Below are calculated values of the effective hole masses for 10 crystals that contain gallium. The method throughout was r2SCAN, run in VASP 6.6.1. The mean atomic mass is not a calculated result. It follows directly from the formula.

```
crystal      structure  mean atomic mass (u)  hole mass (mₑ)
Ga4In4As3P5       Amm2                    70           0.158
Al2Ga2SbAs3       Cmm2                    67           0.169
GaB5Sb2As4          Cm                    56           0.239
Ga5P4N            Imm2                    49           0.340
NbGaC2          P6_3mc                    47           0.712
YGaN2            P-4m2                    47           1.414
AlGa3InN5           Cm                    42           0.593
Ga2O3             R-3c                    37           1.368
Sc3Ga5N8         I-4m2                    37           1.516
Al5Ga3P4N4          P1                    33           0.463
```

Taken across the table, the crystals with the larger effective hole mass mostly show the lower mean atomic mass. It does not hold for YGaN2 against Al5Ga3P4N4: effective hole mass 1.414 mₑ against 0.463 mₑ, but mean atomic mass 47 u against 33 u, so the mean atomic mass of YGaN2 is higher. The largest effective hole mass in the table belongs to Sc3Ga5N8 (1.516 mₑ), and the smallest to Ga4In4As3P5 (0.158 mₑ).